**Survey of density of states near the Fermi level, density and mean nearest-neighbour distance across crystals of two elements**

This table gives the density of states near the Fermi level, density and mean nearest-neighbour distance of 10 crystals of two elements. The values are results of calculations with PBEsol in the unnamed code. The mean atomic mass is not a result of the calculations. It follows directly from the formula.

```
crystal   structure  DOS within 0.2 eV of the Fermi level (states/eV per atom)  mean atomic mass (u)  density (g/cm³)  mean nearest-neighbour distance (Å)
MgTi2      P6_3/mmc                                                       1.77                    40             3.73                                 2.74
InP         WC type                                                       0.49                    73             5.76                                 2.77
CoSi         P6/mmm                                                       0.37                    44             5.92                                 2.32
V6Mo            R-3                                                       1.43                    57             7.18                                 2.53
InSb           C2/m                                                       0.52                   118             7.51                                 3.21
FeNi3    Cu3Au type                                                       0.74                    58             9.07                                 2.47
Cu3Pd    Cu3Au type                                                       0.38                    74            10.11                                 2.58
HfSn2        P6_222                                                       0.41                   139            10.56                                 2.98
Hf5N4          R-3m                                                       0.49                   105            13.86                                 2.24
TaW            P2/m                                                       0.74                   182            18.34                                 2.74
```

Of all entries, TaW has the highest density (18.34 g/cm³). At the other end stands MgTi2, with 3.73 g/cm³. On the whole, the mean atomic mass is higher where the density is higher. This is a tendency, not a law.

Compare V6Mo and InP. The density of V6Mo is higher, at 7.18 g/cm³ against 5.76 g/cm³. Yet its mean atomic mass is lower: 57 u against 73 u. InP has the heavier atoms, yet it is the less dense of the two. The reason is the room its atoms occupy. Its volume per atom is 21.0 Å³, against 13.3 Å³ for V6Mo. Density is mean atomic mass over volume per atom, so the larger volume decides the matter.